# Minimum direct gap, density and mean nearest-neighbour distance across a set of crystals of space group Imma

The table below lists the minimum direct gap, density and mean nearest-neighbour distance of 6 crystals of space group Imma, which I calculated with PBEsol in the unnamed code. The mean atomic mass was derived from the formula rather than from the runs.

\begin{tabular}{lrrrr}
\hline
crystal & minimum direct gap (eV) & density (g/cm³) & mean atomic mass (u) & mean nearest-neighbour distance (Å) \\
\hline
LaGaO3 & 3.64 & 7.3 & 51 & 2.05 \\
MgH2 & 2.95 & 0.9 & 9 & 1.85 \\
PbZrO3 & 2.18 & 8.2 & 69 & 2.19 \\
Ta2ZnCdO7 & 2.10 & 8.0 & 59 & 2.02 \\
Zn2SnO4 & 0.92 & 6.4 & 45 & 2.01 \\
LiBiTeO6 & 0.40 & 5.2 & 49 & 2.02 \\
\hline
\end{tabular}

LaGaO3 had the largest minimum direct gap in the table (3.64 eV), and LiBiTeO6 had the smallest minimum direct gap (0.40 eV). There was no clear trend between the mean nearest-neighbour distance and the minimum direct gap in this set.